## Calculated maximum gap near the Fermi level and change in volume per atom of phosphorus-doped crystals

The maximum gap near the Fermi level and change in volume per atom of 9 phosphorus-doped crystals were calculated with r2SCAN+rVV10. The program was the unnamed code. The results are in the table.

```
crystal	crystal structure	defect	max. gap near the Fermi level (eV)	change in volume (%)
TiO2	I4_1/amd	P-doped, cell of 30 atoms	2.458	-3.144
BiFeO3	R3c	P-doped, cell of 40 atoms	1.783	0.979
GaN	zinc blende	P-doped, cell of 54 atoms	1.726	2.439
GeBi2Te4	R-3m	P-doped, cell of 28 atoms	0.745	-2.982
WMoSe2S2	Pm	P-doped, cell of 24 atoms	0.559	-0.660
W2Mo2Te5Se2S	Cm	P-doped, cell of 24 atoms	0.437	-1.522
CuInS2	I-42d	P-doped, cell of 32 atoms	0.378	0.067
WMoS4	P-3m1	P-doped, cell of 48 atoms	0.364	-0.456
WMoTe2S2	P-6m2	P-doped, cell of 24 atoms	0.229	-0.984
```

Is the change in volume per atom related to the maximum gap near the Fermi level here? The table shows no clear link. P-doped TiO2 has the largest maximum gap near the Fermi level in the table, 2.458 eV. The smallest maximum gap near the Fermi level belongs to P-doped WMoTe2S2, with 0.229 eV.